# Data for crystals that contain oxygen: minimum direct gaps

This table contains calculated minimum direct gaps for 15 crystals that contain oxygen. Method: HSE06@PBE. Code: GPAW. The geometries were taken from a prior relaxation with PBEsol. Mean atomic mass: computed from the formula, independent of the calculations.

| crystal | structure | mean atomic mass (u) | minimum direct gap (eV) |
|---|---|---|---|
| LaOF | half-Heusler | 58 | 7.1 |
| BaCO3 | P6_3/mmc | 39 | 6.2 |
| LiNO3 | R-3c | 14 | 5.6 |
| SrCaHf2O6 | Fm-3m | 58 | 5.6 |
| Ba3ZrHf2O9 | P4/mmm | 67 | 5.4 |
| NaCO2 | P2_1/c | 17 | 5.3 |
| Na2MoSnO6 | R-3 | 36 | 4.4 |
| SiGe3O8 | C2/m | 31 | 4.2 |
| RbNaTa2O6 | Amm2 | 57 | 4.1 |
| LaAs3O8 | Cm | 41 | 4.1 |
| Cd3Te3O10 | P2_1 | 55 | 3.5 |
| MgZn2O3 | R3 | 34 | 3.3 |
| Sr2InPO6 | Fm-3m | 42 | 3.3 |
| Ga2O3 | Cmcm | 37 | 3.1 |
| Zn3AgSbO6 | R-3c | 47 | 1.9 |

The minimum direct gap does not follow the mean atomic mass in any consistent way here. Pair with matching mean atomic mass but differing minimum direct gap: LaOF (58 u, 7.1 eV) and RbNaTa2O6 (57 u, 4.1 eV).